We calculated formation energy, mean nearest-neighbour distance and density for 11 crystals of three elements. The runs used PET-OMat-S in UPET. Results are in the table. Mean atomic mass is included for reference. It is derived from the formula alone.

| crystal | formation energy (eV/atom) | mean nearest-neighbour distance (Å) | density (g/cm³) | mean atomic mass (u) |
|---|---|---|---|---|
| CuAu3Sn4 (P-3m1) | -0.17 | 2.76 | 10.3 | 141 |
| MnRh2Si (Heusler) | -0.58 | 2.59 | 9.0 | 72 |
| TiTaC2 (R3m) | -0.19 | 2.06 | 7.7 | 63 |
| CsAu3S2 (P-3m1) | -0.54 | 2.60 | 6.6 | 131 |
| CaFe2As2 (I4/mmm) | -0.52 | 2.49 | 6.1 | 60 |
| Cs2PdAs2 (Cmcm) | -0.50 | 2.93 | 4.8 | 104 |
| Ti6Si2Ge (P-62m) | -0.64 | 2.60 | 4.8 | 46 |
| RbFeTe2 (C2/c) | -0.42 | 2.84 | 4.6 | 99 |
| AlC2N (Pmm2) | 0.37 | 1.67 | 3.2 | 16 |
| SiP2C (P2_1) | 0.42 | 1.88 | 2.9 | 26 |
| Ca2BeN2 (I4/mmm) | -1.03 | 1.90 | 2.6 | 23 |

Sorting by mean atomic mass roughly sorts by density too. A higher mean atomic mass mostly means a higher density. Cs2PdAs2 and TiTaC2 go against this. Cs2PdAs2 has the higher mean atomic mass (104 u against 63 u), yet its density is lower: 4.8 g/cm³ against 7.7 g/cm³. The volume per atom of Cs2PdAs2 is 35.79 Å³. For TiTaC2 it is 13.72 Å³. This is why Cs2PdAs2 is less dense, even with heavier atoms. Density equals mean atomic mass divided by volume per atom. CuAu3Sn4 has the highest density in the table, at 10.3 g/cm³. Ca2BeN2 has the lowest, at 2.6 g/cm³.